Below you will find 14 crystals of three elements, each with its longitudinal speed of sound, elastic constant C12, formation energy and shear modulus as calculated in Quantum ESPRESSO with PBEsol.

```
crystal      structure  longitudinal speed of sound (km/s)  C12 (GPa)  formation energy (eV/atom)  shear modulus (GPa)
LiTlC     half-Heusler                               4.226         30                       0.765                56.70
TaCo2Ru         P4/mmm                               5.973        257                      −0.212               142.08
MgNiAs    half-Heusler                               5.327         74                      −0.409                42.24
Ga2IrRu        Heusler                               5.359        168                      −0.425               106.68
Cd2TeSe           P3m1                               3.346         38                      −0.442                13.86
TiVC            P4/nmm                               8.451        182                      −0.594               124.08
NaLi2As        Heusler                               4.994         22                      −0.596                26.76
LiAgSe    half-Heusler                               3.785         44                      −0.643                19.10
KMgP            P4/nmm                               5.361          9                      −0.660                21.62
TiPdGe    half-Heusler                               5.501        128                      −0.668                55.17
SrPH               R3m                               4.730         28                      −0.789                24.98
SrAl2Te4          I422                               3.256         20                      −0.804                17.41
KLiTe           P4/nmm                               3.400          8                      −1.071                12.67
CdAl2O4         spinel                               7.333        160                      −2.507                68.63
```

As a rough guide, the crystals whose shear modulus is higher are mostly also the ones whose longitudinal speed of sound is higher. Compare LiTlC with KMgP: the shear modulus is 56.70 GPa for LiTlC and 21.62 GPa for KMgP, so LiTlC has the higher shear modulus. Even so, its longitudinal speed of sound of 4.226 km/s is lower than the 5.361 km/s of KMgP. Averaged over the 3 crystals that contain tellurium, the longitudinal speed of sound is 3.334 km/s. For the remaining crystals the mean is 5.549 km/s. The longitudinal speed of sound ranges from 3.256 km/s for SrAl2Te4 up to 8.451 km/s for TiVC.